For 13 films that contain manganese, the density of states near the Fermi level and maximum atomic spin moment were calculated with PBEsol, using FLEUR, and the results are collected in the following table. The crystal structures had been relaxed with PBE before these calculations were made.

| crystal | crystal structure | film | DOS within 0.2 eV of the Fermi level (states/eV per atom) | max. spin moment of an atom (μB) |
|---|---|---|---|---|
| Nb3Mn2(110) | – | 12 Å, Mn at the surface | 1.226 | 3.5 |
| Mn2Fe5(001) | – | 10 Å, Mn at the surface | 1.059 | 3.5 |
| MnFeNi2(100) | I-4m2 | 7.1 Å | 1.047 | 3.8 |
| MnFeCo2(010) | Immm | 8.1 Å | 1.020 | 3.4 |
| MnCu(11-20) | R-3m | 9.0 Å | 0.866 | 3.9 |
| Mn2GaHg(101) | – | 9 Å, Hg at the surface | 0.784 | 3.4 |
| Mn2AlGa(101) | – | 9 Å, Al at the surface | 0.754 | 3.0 |
| TiMnSb2(11-20) | P-3m1 | 8.0 Å | 0.724 | 3.7 |
| MnGa(101) | – | 9 Å, Ga at the surface | 0.691 | 3.1 |
| Mn2GaSn(101) | – | 9 Å, Sn at the surface | 0.665 | 2.7 |
| MnNi(110) | CsCl type | 10.3 Å | 0.621 | 3.6 |
| MnZn3(111) | Cu3Au type | 6.6 Å | 0.570 | 3.6 |
| MnBi(10-10) | NiAs type | 14.9 Å | 0.491 | 3.7 |

If the crystals are sorted by maximum atomic spin moment, the values of density of states near the Fermi level show no recognisable trend. If the crystals that contain gallium are taken separately, 4 in number, their mean maximum atomic spin moment is found to be 3.0 μB, compared with 3.6 μB for the remainder.